Table of shear modulus, elastic constant C12 and elastic constant C13: crystals that contain tungsten

This entry records shear modulus, elastic constant C12 and elastic constant C13 for 7 crystals that contain tungsten. None of the values are measured: each comes from a SevenNet-l3i5+D3(BJ) calculation in SevenNet.

```
crystal    structure  shear modulus (GPa)  C12 (GPa)  C13 (GPa)
Rb3W2Cl9    P6_3/mmc                    6         11        9.6
WTeSe          P-6m2                   19         67       18.1
WMoSe2S2       P-6m2                   23         77       17.5
W2Mo2SeS7       P3m1                   27         83       14.4
WSnS4          P-6m2                   27         74       16.5
WS2         P6_3/mmc                   29         92       11.0
WS2              R3m                   33         92       17.4
```

- Elastic constant C12 and shear modulus broadly go together here: a higher elastic constant C12 usually comes with a higher shear modulus.
- Compare WMoSe2S2 and WSnS4. Although WMoSe2S2 has the higher elastic constant C12 (77 GPa, with 74 GPa for WSnS4), its shear modulus is lower, at 23 GPa against 27 GPa.
- The shear modulus is highest for WS2 (R3m) (33 GPa) and lowest for Rb3W2Cl9 (6 GPa).